The table below lists the substitution energy and maximum gap near the Fermi level of 12 point defects in crystals that contain lithium. All values were calculated with PBEsol in VASP.

| crystal | crystal structure | defect | substitution energy (eV) | max. gap near the Fermi level (eV) |
|---|---|---|---|---|
| LiMgVO4 | Cmcm | Pt-doped, cell of 28 atoms | 5.904 | 1.499 |
| Li2AlInSe4 | I-4 | Hg-doped, cell of 32 atoms | 3.013 | 1.808 |
| Li2BrCl | Imma | S-doped, cell of 32 atoms | 2.801 | 4.261 |
| LiAlS2 | R3m | Sn-doped, cell of 28 atoms | 2.144 | 1.067 |
| LiTaGeO5 | C2/c | Ga-doped, cell of 32 atoms | 1.791 | 3.799 |
| Li2VCuS4 | P-42m | Mo-doped, cell of 32 atoms | 1.702 | 1.151 |
| Li7TaO6 | R3 | Na-doped, cell of 28 atoms | 1.415 | 4.352 |
| SrLi4Se2Br2 | P4/mmm | Te-doped, cell of 36 atoms | 0.861 | 2.465 |
| LiGaSe2 | Pna2_1 | Br-doped, cell of 32 atoms | 0.807 | 1.617 |
| K3LiGe4 | Pnma | Na-doped, cell of 32 atoms | 0.413 | 0.969 |
| Li3Bi | P6_3/mmc | Sb-doped, cell of 24 atoms | -0.342 | 0.366 |
| LiNbZnO4 | P4_122 | Ta-doped, cell of 28 atoms | -0.508 | 2.949 |

Looking at the substitution energy column, the largest value is 5.904 eV for Pt-doped LiMgVO4 and the smallest is -0.508 eV for Ta-doped LiNbZnO4. In this table there is no clear relation between the maximum gap near the Fermi level and the substitution energy. The defects are neutral, and their energies are for atoms exchanged with the pure elements.